# Calculated values of change in volume per atom and distance to the site's neighbours across point defects in crystals that contain calcium

The table that follows reports the change in volume per atom and distance to the site's neighbours of 6 point defects in crystals that contain calcium, each calculated with PBEsol in the unnamed code.

| crystal | crystal structure | defect | change in volume (%) | mean distance to neighbours (Å) |
|---|---|---|---|---|
| CaCdC2O6 | R-3 | Lu-doped, cell of 40 atoms | 1.16 | 2.2251 |
| SrCaO4 | C2 | Yb-doped, cell of 54 atoms | 0.04 | 2.3785 |
| Ca3GeO | Pm-3m | As-doped, cell of 40 atoms | −0.17 | 3.3256 |
| SrCaRu2O6 | Amm2 | H-doped, cell of 30 atoms | −0.52 | 1.8200 |
| CaCuO2 | P4/mmm | S-doped, cell of 32 atoms | 4.45 | 2.0794 |
| CaF2 | fluorite | Co-doped, cell of 24 atoms | −3.19 | 2.2304 |

Of all the entries, S-doped CaCuO2 reaches the largest change in volume per atom, 4.45 %, whereas Co-doped CaF2 shows the smallest, −3.19 %. The data give no clear sign that the change in volume per atom depends on the distance to the site's neighbours in this set. With an almost equal distance to the site's neighbours, 2.2251 Å for Lu-doped CaCdC2O6 and 2.2304 Å for Co-doped CaF2, the two crystals still differ clearly in their change in volume per atom: 1.16 % against −3.19 %.